Below are the volume per atom and density of 19 crystals of two elements. They were calculated with r2SCAN. The program was VASP. The formula of each crystal gives its mean atomic mass. No calculation is involved in that value.

```
crystal  structure  mean atomic mass (u)  volume per atom (Å³)  density (g/cm³)
Cs3K         Fm-3m                   109                107.80            1.686
GePb         P-3m1                   140                 31.87            7.289
InTe        I4/mmm                   121                 30.17            6.671
Ge3Pb         P3m1                   106                 27.12            6.508
Si5Sn3        Pmm2                    62                 25.11            4.105
MgIn          Amm2                    70                 23.56            4.903
AlSb          Pmmn                    74                 23.54            5.246
LaSi2       P4_332                    65                 22.21            4.862
LuAg     CsCl type                   141                 21.97           10.688
InAg         P-3m1                   111                 21.25            8.700
Si2Ge         Imma                    43                 20.91            3.409
AlCl3         R-3c                    33                 20.26            2.733
Mg2Ge        P-62m                    40                 19.76            3.397
Hf2P         P-62m                   129                 17.70           12.131
TaMo      I4_1/amd                   138                 16.72           13.753
ScOs2     P6_3/mmc                   142                 16.55           14.230
HfOs2     P6_3/mmc                   186                 16.48           18.772
NiSi          C2/c                    43                 11.14            6.467
ZnO2          Pa-3                    32                  9.70            5.558
```

The table shows a tendency. The density mostly grows with the mean atomic mass. Compare Cs3K with ZnO2. The mean atomic mass is higher for Cs3K (109 u against 32 u). The density is lower for Cs3K (1.686 g/cm³ against 5.558 g/cm³). This runs against the tendency.

Why is Cs3K the less dense crystal? Its atoms are heavier than those of ZnO2. But they also occupy more space, with 107.80 Å³ per atom against 9.70 Å³. Density equals mean atomic mass over volume per atom. The larger volume outweighs the larger mass. Cs3K and InAg have nearly the same mean atomic mass, 109 u and 111 u. Their density differs clearly, with 1.686 g/cm³ against 8.700 g/cm³. The highest density belongs to HfOs2. The lowest density belongs to Cs3K.